Computed minimum direct gaps of crystals that contain arsenic

The following table reports calculated values of the minimum direct gaps for 8 crystals that contain arsenic, obtained at the HSE06 level in VASP. The structures had been optimised beforehand with PBEsol, a different method from that of the present calculations. Only the mean atomic mass is independent of the calculations, being determined by the formula alone.

\begin{tabular}{lrrr}
\hline
crystal & structure & minimum direct gap (eV) & mean atomic mass (u) \\
\hline
Mg3AsH3 & Pm-3m & 3.13 & 21.6 \\
Al5AsP4 & I-4 & 2.67 & 33.4 \\
KAg2AsO4 & I-42m & 2.67 & 49.2 \\
AlAs & Pa-3 & 0.99 & 51.0 \\
Al3SbAs2 & P3m1 & 1.49 & 58.8 \\
Al3Sb2As & P3m1 & 1.16 & 66.6 \\
RuAsP & Pmn2\_1 & 1.54 & 69.0 \\
NaAsTeSe & P3m1 & 0.91 & 76.1 \\
\hline
\end{tabular}

Taken together, the entries show the minimum direct gap falling as the mean atomic mass grows in most cases, so that a higher mean atomic mass mostly goes with a smaller minimum direct gap. One departure from the trend concerns RuAsP and AlAs. Although the mean atomic mass of RuAsP is higher, at 69.0 u compared with 51.0 u, its minimum direct gap is larger, 1.54 eV against 0.99 eV. The largest minimum direct gap in the set belongs to Mg3AsH3 (3.13 eV), and the smallest to NaAsTeSe (0.91 eV).